Films with (001) faces: work function and density of states near the Fermi level

Here are work function and density of states near the Fermi level for 17 films with (001) faces. None of these are measured. They were calculated with LDA in SIESTA. Before these calculations, the structures had been relaxed with PBE.

```
crystal         crystal structure                     film  work function (eV)  DOS within 0.2 eV of the Fermi level (states/eV per atom)
Pt4Ir(001)                   I4/m                    5.9 Å                 5.9                                                      1.877
Au(001)                         –  10 Å, Au at the surface                 5.4                                                      0.293
Ni3Pt(001)                   C2/c                    3.7 Å                 5.3                                                      1.844
MnS2(001)                    Pa-3                   11.0 Å                 5.1                                                      0.796
CoIrSiGe(001)                P2_1                    9.6 Å                 4.9                                                      0.764
PtGe(001)                    Pnma                    9.3 Å                 4.8                                                      0.484
AlCu3(001)                   Pmmn                    9.1 Å                 4.7                                                      0.315
RhGe(001)                    Pnma                   13.0 Å                 4.6                                                      0.455
PtRu2(001)                   Immm                   16.5 Å                 4.4                                                      1.352
Cu4Pt(001)                   Immm                   19.7 Å                 4.4                                                      0.387
Ni3Cu2Sn2(001)               C2/m                    9.7 Å                 4.3                                                      0.704
Ni3Bi4(001)                  C2/m                   11.1 Å                 4.2                                                      0.591
ZrSi2(001)                   Cmcm                    3.7 Å                 4.2                                                      0.567
Al2Ga(001)                 I4/mmm                   17.6 Å                 4.2                                                      0.402
TiSe(001)                    Pnma                   12.5 Å                 4.2                                                      1.208
ZrTe(001)                    Pnma                    3.5 Å                 4.0                                                      1.727
ZrTi2N3(001)                 Immm                   13.9 Å                 3.4                                                      0.384
```

Knowing the work function of a crystal here does not help to guess its density of states near the Fermi level.